Below, the table shows the minimum direct gap and effective electron mass of 6 crystals of three elements, as we calculate them with TASK in VASP 6.6.1. The calculations use crystal structures that we relax beforehand with r2SCAN+D3(BJ).

| crystal | minimum direct gap (eV) | electron mass (mₑ) |
|---|---|---|
| HfTiS4 (P-3m1) | 0.79 | 1.121 |
| C8NCl4 (P-1) | 1.39 | 4.513 |
| AgC2N3 (Cmcm) | 4.11 | 0.449 |
| HfSnS4 (P-3m1) | 2.51 | 0.662 |
| CuC2N3 (Cmcm) | 2.94 | 0.389 |
| AuC2N3 (Cmcm) | 3.21 | 0.301 |

C8NCl4 has the largest effective electron mass in the table (4.513 mₑ), and AuC2N3 has the smallest effective electron mass (0.301 mₑ). Most crystals follow one pattern here: the larger the minimum direct gap, the smaller the effective electron mass. C8NCl4 does not follow this trend. Its minimum direct gap is larger than that of HfTiS4 (1.39 eV against 0.79 eV), but its effective electron mass is larger (4.513 mₑ against 1.121 mₑ). Along CuC2N3 0.389 mₑ, AgC2N3 0.449 mₑ, AuC2N3 0.301 mₑ, where each step swaps one element for the next member of its group, the effective electron mass shows no consistent trend.